### Substitution energy, distance to the site's neighbours and change in volume per atom of germanium-doped crystals that contain arsenic

For 10 germanium-doped crystals that contain arsenic, the table gives the substitution energy, distance to the site's neighbours and change in volume per atom that PET-OMat-S calculations in UPET yield.

```
crystal      crystal structure                      defect  substitution energy (eV)  mean distance to neighbours (Å)  change in volume (%)
Al3As2P                   Imm2  Ge-doped, cell of 30 atoms                      1.99                            2.447                   1.4
AlInAsP                     Pm  Ge-doped, cell of 24 atoms                      1.41                            2.537                   0.4
Ga3AlAs4                  Pmm2  Ge-doped, cell of 32 atoms                      1.25                            2.502                   0.6
Hf3As2S3                 P-62m  Ge-doped, cell of 24 atoms                      1.22                            2.892                   0.1
Al2In4SbAs5                 Cm  Ge-doped, cell of 24 atoms                      1.18                            2.615                   1.2
AlGaSbAs                  Pmm2  Ge-doped, cell of 32 atoms                      0.80                            2.615                   0.3
Ga4AsN3                  P-43m  Ge-doped, cell of 32 atoms                      0.76                            2.061                   0.3
Al3GaSb2AsP                 Pm  Ge-doped, cell of 32 atoms                      0.57                            2.478                  -1.3
Ga3SbAs2                  P3m1  Ge-doped, cell of 24 atoms                      0.28                            2.449                  -2.2
Cu4SbAs                   P4mm  Ge-doped, cell of 24 atoms                      0.07                            2.670                  -0.3
```

The substitution energy ranges from 0.07 eV for Ge-doped Cu4SbAs to 1.99 eV for Ge-doped Al3As2P. The change in volume per atom and the substitution energy tend to rise together: a larger change in volume per atom usually comes with a higher substitution energy. The tendency does not hold for Ge-doped Al2In4SbAs5 and Ge-doped AlInAsP. Although Ge-doped Al2In4SbAs5 has a larger change in volume per atom (1.2 % against 0.4 %), its substitution energy is lower than that of Ge-doped AlInAsP (1.18 eV against 1.41 eV). If we average over the 5 crystals that contain antimony, we obtain a substitution energy of 0.58 eV. The remaining crystals give 1.33 eV.

The defects are neutral, and their energies refer to atoms exchanged with the pure elements.